The mean nearest-neighbour distance and effective electron mass of crystals of two elements

Calculations with VASP 6.6.1 at the SCAN level furnish the mean nearest-neighbour distance and effective electron mass of the 18 crystals of two elements collected in the following table.

| crystal | structure | mean nearest-neighbour distance (Å) | electron mass (mₑ) |
|---|---|---|---|
| CdSe | zinc blende | 2.6533 | 0.08 |
| GaAs | zinc blende | 2.4535 | 0.04 |
| NaCl | rock salt | 2.7759 | 0.40 |
| Sn3N4 | I-43d | 2.0531 | 0.09 |
| SnO2 | Pbcn | 2.0353 | 0.20 |
| Si3P4 | P-43m | 2.2674 | 0.41 |
| CaCl2 | rutile | 2.7275 | 0.88 |
| SiS2 | P3_221 | 2.1344 | 0.55 |
| BaCl2 | fluorite | 3.1681 | 0.95 |
| InP | zinc blende | 2.5486 | 0.07 |
| BP | wurtzite | 1.9534 | 0.34 |
| HfO2 | P4_2/nmc | 2.0358 | 0.89 |
| MgSe | rock salt | 2.7274 | 0.30 |
| WSe3 | P-42_1m | 2.2879 | 1.68 |
| HfO2 | Pbcn | 2.0144 | 0.98 |
| Sc2O3 | Pbcn | 2.0700 | 1.41 |
| SiO2 | P6_222 | 1.6056 | 0.52 |
| BAs | zinc blende | 2.0691 | 0.29 |

- Of the crystals in the table, WSe3 has the largest effective electron mass, at 1.68 mₑ, and GaAs the smallest, at 0.04 mₑ.
- Knowing the mean nearest-neighbour distance of a crystal in this set would tell one little about its effective electron mass.
- Although the mean nearest-neighbour distance of Sn3N4, 2.0531 Å, is close to that of HfO2 (Pbcn), 2.0144 Å, their effective electron masses differ markedly, at 0.09 mₑ and 0.98 mₑ.